# Surface energy and mean nearest-neighbour distance of films with (100) faces

For 10 films with (100) faces, surface energy and mean nearest-neighbour distance were calculated with PET-OMat-S, using UPET 0.3.1. The results are tabulated below.

```
crystal        crystal structure    film  surface energy (J/m²)  mean nearest-neighbour distance (Å)
MnFe5(100)                  P2/m   7.2 Å                  2.769                                 2.34
Fe2Co4Ni(100)               C2/m   9.9 Å                  2.581                                 2.45
Nb7Ru(100)                I4/mmm   4.6 Å                  2.181                                 2.67
Hf2AlNi2(100)             P4/mbm   3.5 Å                  2.068                                 2.46
TiSi(100)                   Cmmm   7.3 Å                  1.481                                 2.63
Ta2FeO6(100)            P4_2/mnm   7.2 Å                  0.934                                 1.93
Cu2Sb(100)                P4/nmm  10.1 Å                  0.872                                 2.56
Al3In2P5(100)               Imm2   4.0 Å                  0.606                                 2.36
BaPd2As2(100)             I4/mmm   6.7 Å                  0.565                                 2.69
PbSbClO2(100)               Cmcm  11.4 Å                  0.443                                 2.31
```

The highest surface energy in the table belongs to MnFe5(100) (2.769 J/m²), the lowest to PbSbClO2(100) (0.443 J/m²). The table gives no clear connection between mean nearest-neighbour distance and surface energy.